Crystals that contain nitrogen: band gap, formation energy and volume per atom

The table lists the band gap, formation energy and volume per atom of 14 crystals that contain nitrogen, calculated with LDA in CP2K 2026.2.

| crystal | band gap (eV) | formation energy (eV/atom) | volume per atom (Å³) |
|---|---|---|---|
| Al2B3PN4 (Cm) | 0.15 | −0.938 | 10.71 |
| YAlGa3In3N8 (Pm) | 0.80 | −0.737 | 13.29 |
| Al2Ga2AsN3 (Pm) | 0.00 | −0.757 | 13.06 |
| Al7As2P3N2 (Cm) | 0.86 | −0.713 | 17.05 |
| InBN2 (P-62m) | 0.92 | −0.331 | 11.93 |
| Zn3SiGe2N6 (C2/m) | 1.12 | −0.321 | 8.95 |
| Si2GeSnN4 (I-4) | 0.00 | −0.504 | 12.31 |
| In2BN3 (P3m1) | 0.46 | −0.060 | 12.06 |
| YScAl2N4 (R-3m) | 0.37 | −1.799 | 10.23 |
| AlB7N8 (Pmm2) | 2.08 | −1.296 | 9.44 |
| ScGaInN3 (P2_1) | 2.18 | −0.992 | 13.31 |
| VInN2Cl2 (Cm) | 1.26 | −0.826 | 17.77 |
| MoN (NiAs type) | 0.00 | −0.843 | 9.69 |
| ScAl2GaN4 (P-42m) | 3.09 | −1.508 | 11.33 |

No correlation between formation energy and volume per atom can be identified from these values. Among the listed crystals, volume per atom is largest for VInN2Cl2 (17.77 Å³) and smallest for Zn3SiGe2N6 (8.95 Å³).